Computed degree of spin polarisation near the Fermi level and maximum atomic spin moment for crystals that contain manganese

The table lists the degree of spin polarisation near the Fermi level and maximum atomic spin moment of 8 crystals that contain manganese, calculated with LDA in FLEUR MaX-R8.1. The structures were not relaxed with the method used here but with PBEsol. The mean atomic mass is not a result of the calculations but follows from the formula.

| crystal | structure | degree of spin polarisation (%) | max. spin moment of an atom (μB) | mean atomic mass (u) |
|---|---|---|---|---|
| CaMnBi2 | P4/nmm | 13.6 | 3.3 | 128.2 |
| MnFe5Co4 | P4/mmm | 27.0 | 2.6 | 57.0 |
| MnFe2CoGe2 | P3m1 | 69.4 | 2.6 | 61.8 |
| MnFeNi6 | Fm-3m | 16.8 | 2.9 | 57.9 |
| LiMn | CsCl type | 74.7 | 3.3 | 30.9 |
| Mn2AlAu | Pmmm | 34.5 | 2.7 | 83.5 |
| MnCrTe2 | Pmma | 14.8 | 3.5 | 90.5 |
| RbMnSb | P4/nmm | 17.4 | 3.6 | 87.4 |

- LiMn has the highest degree of spin polarisation near the Fermi level in the set, 74.7 %, while CaMnBi2 has the lowest degree of spin polarisation near the Fermi level, 13.6 %.
- A higher mean atomic mass mostly goes with a lower degree of spin polarisation near the Fermi level in this table.
- The tendency does not hold for MnFe2CoGe2 and MnFe5Co4. Although MnFe2CoGe2 has a higher mean atomic mass, 61.8 u against 57.0 u, its degree of spin polarisation near the Fermi level of 69.4 % is higher than the 27.0 % of MnFe5Co4.
- Another exception concerns Mn2AlAu and MnFeNi6. The mean atomic mass of Mn2AlAu is higher (83.5 u against 57.9 u), but its degree of spin polarisation near the Fermi level is higher (34.5 % against 16.8 % for MnFeNi6).